**The c-axis lattice thermal conductivity at 300 K, volume per atom and density of crystals of two elements from calculation**

We calculated the c-axis lattice thermal conductivity at 300 K, volume per atom and density of 10 crystals of two elements with PET-OMAD-S in UPET 0.3.1 and list the results below.

| crystal | structure | c-axis lattice thermal conductivity at 300 K (W/(m K)) | volume per atom (Å³) | density (g/cm³) |
|---|---|---|---|---|
| SiO2 | P3_121 | 8.54 | 12.89 | 2.58 |
| Si9C | I-4 | 56.97 | 17.53 | 2.51 |
| ZnF2 | rutile | 8.83 | 11.63 | 4.92 |
| SiGe5 | P3m1 | 28.45 | 22.24 | 4.87 |
| MgSe | NiAs type | 5.72 | 20.31 | 4.22 |
| Ga3Fe | P4_2/mnm | 3.69 | 15.40 | 7.14 |
| SiC | wurtzite | 414.52 | 10.36 | 3.21 |
| Ga2O3 | P6_3/mmc | 6.37 | 10.28 | 6.05 |
| Ga3Os | P4_2/mnm | 4.35 | 17.66 | 9.39 |
| Si9Sn | I-4 | 21.71 | 21.18 | 2.91 |

Ordered by c-axis lattice thermal conductivity at 300 K, the crystals fall roughly into the reverse order of density. One departure from this trend concerns SiGe5 and SiO2. Although the c-axis lattice thermal conductivity at 300 K of SiGe5 is higher (28.45 W/(m K) versus 8.54 W/(m K)), its density is higher (4.87 g/cm³ versus 2.58 g/cm³). ZnF2 and MgSe also break the trend: the c-axis lattice thermal conductivity at 300 K of ZnF2 is higher, at 8.83 W/(m K) compared with 5.72 W/(m K), yet its density is higher, at 4.92 g/cm³ compared with 4.22 g/cm³.